# A survey of point defects in crystals that contain germanium: computed change in volume per atom, density of states near the Fermi level and distance to the site's neighbours

Gathered in the table are 10 point defects in crystals that contain germanium, together with their change in volume per atom, density of states near the Fermi level and distance to the site's neighbours as calculated with the unnamed plane-wave code using PBE.

| crystal | crystal structure | defect | change in volume (%) | DOS within 0.4 eV of the Fermi level (states/eV per atom) | mean distance to neighbours (Å) |
|---|---|---|---|---|---|
| Co3PtSi3Ge | R3 | 16.7% Ga | 6.66 | 0.49 | 2.748 |
| W2MoSi4Ge2 | Imm2 | As-doped, cell of 27 atoms | 1.00 | 0.21 | 2.700 |
| CoPtSiGe | Pm | 12.5% Ga | 0.65 | 0.35 | 2.628 |
| Si6GeC5 | Cm | 8.33% Ga | 0.58 | 0.06 | 1.991 |
| SnGeSiC | R3m | N-doped, cell of 28 atoms | 0.55 | 0.13 | 1.831 |
| TaW3Si7Ge | Cm | 11.1% Ti | 0.31 | 0.24 | 2.644 |
| La3ScGe3 | P-6m2 | Zr-doped, cell of 28 atoms | −0.20 | 0.72 | 2.701 |
| CoNiGe2 | Pmc2_1 | 25% Fe, +2% biaxial strain in the (100) plane | −0.23 | 0.47 | 2.580 |
| GeSn2C | Cm | Al-doped, cell of 36 atoms | −1.76 | 0.12 | 2.005 |
| Ge | R-3 | 6.25% Mn, +2.4% biaxial strain in the (0001) plane | −3.66 | 0.27 | 2.550 |

- Of the crystals in the table, Zr-doped La3ScGe3 has the highest density of states near the Fermi level, at 0.72 states/eV per atom, while Si6GeC5 with 8.33% Ga has the lowest, at 0.06 states/eV per atom.
- In most of these crystals a larger distance to the site's neighbours is matched by a higher density of states near the Fermi level, although this holds as a tendency rather than a rule.
- A counterexample is provided by As-doped W2MoSi4Ge2, whose distance to the site's neighbours is larger than that of CoNiGe2 with 25% Fe (2.700 Å against 2.580 Å) while its density of states near the Fermi level is lower (0.21 states/eV per atom against 0.47 states/eV per atom).
- The 3 crystals that contain carbon have a mean density of states near the Fermi level of 0.10 states/eV per atom, compared with 0.39 states/eV per atom for the remainder.
- A similar distance to the site's neighbours does not guarantee a similar density of states near the Fermi level: As-doped W2MoSi4Ge2 and Zr-doped La3ScGe3, with 2.700 Å and 2.701 Å, have densities of states near the Fermi level of 0.21 states/eV per atom and 0.72 states/eV per atom.